Table of band gap, ionisation energy and electron affinity for sheets that contain selenium

We calculated the band gap, ionisation energy and electron affinity of 12 sheets that contain selenium. The method was r2SCAN+D4, and the program was VASP. The results are in the table. A prior relaxation with PBE+D3(BJ) supplied the crystal structures.

```
crystal                             form  band gap (eV)  ionisation energy (eV)  electron affinity (eV)
Al2SeS        parallel, Se over a hollow          2.041                    6.06                   4.016
In3TeSeS                    single layer          1.963                    6.09                   4.128
Ga2SeS                          4 layers          1.834                    5.60                   3.766
GaSe                            4 layers          1.565                    5.49                   3.923
MgIn2Se4                    single layer          1.272                    5.60                   4.328
Bi2TeSe2                        2 layers          0.994                    5.70                   4.708
Bi2Sb4Te6Se3                single layer          0.970                    5.20                   4.234
Sb2Se3                          3 layers          0.950                    5.14                   4.191
As2Se3                          2 layers          0.910                    5.30                   4.386
Bi2Se3                          2 layers          0.753                    5.76                   5.006
Bi4Te5Se                        2 layers          0.725                    5.18                   4.460
BiSb3Te3Se3                     2 layers          0.154                    4.88                   4.726
```

The ionisation energy ranged from 4.88 eV for BiSb3Te3Se3 to 6.09 eV for In3TeSeS. Band gap and ionisation energy tended to rise together. A larger band gap usually came with a higher ionisation energy. GaSe went against this. Its band gap was larger than that of Bi2Se3 (1.565 eV against 0.753 eV). Yet its ionisation energy was lower: 5.49 eV against 5.76 eV. The mean ionisation energy was 5.07 eV for the 3 crystals that contain antimony. It was 5.64 eV for all other crystals.